Crystals of space group P6_3/mmc: transverse speed of sound, Young's modulus, longitudinal speed of sound and density

The table below lists the transverse speed of sound, Young's modulus, longitudinal speed of sound and density of 7 crystals of space group P6_3/mmc, calculated with PET-OMat-S in UPET 0.3.1.

```
crystal  transverse speed of sound (km/s)  Young's modulus (GPa)  longitudinal speed of sound (km/s)  density (g/cm³)
LaGaAu                                1.6                   65.1                                 3.2            9.377
CaLi2                                 1.9                   10.6                                 4.1            1.080
BaMoS3                                1.9                   45.3                                 3.9            4.689
ScTl3C3                               2.0                   96.1                                 3.7            9.446
CoCu3                                 2.5                  144.7                                 5.0            8.915
AlMo4C3                               3.9                  294.7                                 6.9            7.716
VWN2                                  4.7                  613.7                                 7.8           11.572
```

Looking down the columns, the crystals with the higher Young's modulus usually also have the higher density. AlMo4C3 and LaGaAu go against this. The Young's modulus of AlMo4C3 is higher (294.7 GPa against 65.1 GPa), but its density is lower than that of LaGaAu (7.716 g/cm³ against 9.377 g/cm³). VWN2 has the highest density in the table, 11.572 g/cm³, and CaLi2 the lowest, 1.080 g/cm³.